**Computed distance to the site's neighbours, maximum gap near the Fermi level and change in volume per atom for bismuth-doped crystals**

For 12 bismuth-doped crystals I have computed the distance to the site's neighbours, maximum gap near the Fermi level and change in volume per atom with PBEsol, using GPAW 26.7.0. The results are collected in the table below.

```
crystal    crystal structure                                                              defect  mean distance to neighbours (Å)  max. gap near the Fermi level (eV)  change in volume (%)
GeTe                     R3m  Bi-doped, +1% biaxial strain in the (0001) plane, cell of 32 atoms                           2.9498                                0.24                  −0.7
HgTe                  P3_121                                          Bi-doped, cell of 24 atoms                           2.9147                                0.23                  −0.1
Si                   diamond                                          Bi-doped, cell of 54 atoms                           2.6171                                0.40                   1.2
Ga3AlAs4                P3m1                                          Bi-doped, cell of 32 atoms                           2.6289                                0.26                   2.1
SiGe                     R3m                                          Bi-doped, cell of 30 atoms                           2.6607                                0.31                   2.4
CdHg2Te3                Imm2                                          Bi-doped, cell of 30 atoms                           3.0258                                0.29                   2.4
Cd2SeS                   R3m  Bi-doped, −3% biaxial strain in the (0001) plane, cell of 28 atoms                           2.7874                                0.97                   2.5
SiC                   P6_3mc                                          Bi-doped, cell of 48 atoms                           2.1401                                1.49                   2.6
SiS2                  P2_1/c                                          Bi-doped, cell of 36 atoms                           2.6167                                1.44                   3.3
MgFe2SnO6                 R3                                          Bi-doped, cell of 40 atoms                           2.2959                                0.59                   3.4
Li5TiP3                 C2/c                                          Bi-doped, cell of 36 atoms                           2.6860                                0.73                   3.6
Ge2SiN4                 Imma                                          Bi-doped, cell of 28 atoms                           2.2035                                0.86                   5.3
```

By and large, maximum gap near the Fermi level and change in volume per atom move in the same direction in this table. Consider Bi-doped Cd2SeS and Bi-doped MgFe2SnO6. The maximum gap near the Fermi level is 0.97 eV for Bi-doped Cd2SeS and 0.59 eV for Bi-doped MgFe2SnO6, so Bi-doped Cd2SeS has the larger maximum gap near the Fermi level. Its change in volume per atom, however, is smaller: 2.5 %, as against 3.4 %. Of the crystals in the table, Bi-doped SiC has the largest maximum gap near the Fermi level, 1.49 eV, and Bi-doped HgTe the smallest, 0.23 eV.